The table below holds the formation energy and elastic constant C11 of 8 crystals that contain chromium. All values were calculated with LDA in VASP.

| crystal | structure | formation energy (eV/atom) | C11 (GPa) |
|---|---|---|---|
| HfCrW2N2 | P4mm | -0.90 | 558 |
| CrWMo2N4 | P-3m1 | -0.79 | 688 |
| Nb2Cr2CN | P4mm | -0.72 | 571 |
| Ti2MnCr | Heusler | -0.10 | 298 |
| VCr | CsCl type | -0.09 | 445 |
| MnCrAl2 | Heusler | -0.04 | 215 |
| Cr3Ge2 | P-6m2 | 0.04 | 314 |
| MnCrGe2 | Heusler | 0.09 | 261 |

At the extremes of elastic constant C11 stand CrWMo2N4 with 688 GPa and MnCrAl2 with 215 GPa. Where the elastic constant C11 is higher, the formation energy is mostly lower.

The tendency does not hold for CrWMo2N4 and HfCrW2N2: the elastic constant C11 of CrWMo2N4 is higher (688 GPa against 558 GPa), but its formation energy, -0.79 eV/atom, is higher than that of HfCrW2N2, -0.90 eV/atom. The mean elastic constant C11 is 606 GPa for the 3 crystals that contain nitrogen and 307 GPa for all others.